Below are 8 crystals of space group I4/mmm that contain tungsten with their mean nearest-neighbour distance, density and formation energy. I computed every value in SIESTA 5.4.2 at the PBE level.

| crystal | mean nearest-neighbour distance (Å) | density (g/cm³) | formation energy (eV/atom) |
|---|---|---|---|
| TaW6 | 2.76 | 18.49 | −0.0600 |
| W2Mo | 2.75 | 15.94 | −0.0072 |
| CuRuW2 | 2.72 | 15.16 | 0.2557 |
| Ru3W2 | 2.71 | 14.97 | 0.1477 |
| NbW4C5 | 2.18 | 13.78 | 0.0402 |
| Ni2W | 2.53 | 13.32 | −0.0207 |
| WSi2 | 2.62 | 9.68 | −0.3360 |
| Al3W2 | 2.67 | 9.50 | 0.0659 |

Crystals with a higher density mostly have a larger mean nearest-neighbour distance as well. NbW4C5 has a higher density than Al3W2 (13.78 g/cm³ against 9.50 g/cm³), yet its mean nearest-neighbour distance is smaller (2.18 Å against 2.67 Å). Of all the crystals here, TaW6 has the largest mean nearest-neighbour distance (2.76 Å) and NbW4C5 the smallest mean nearest-neighbour distance (2.18 Å).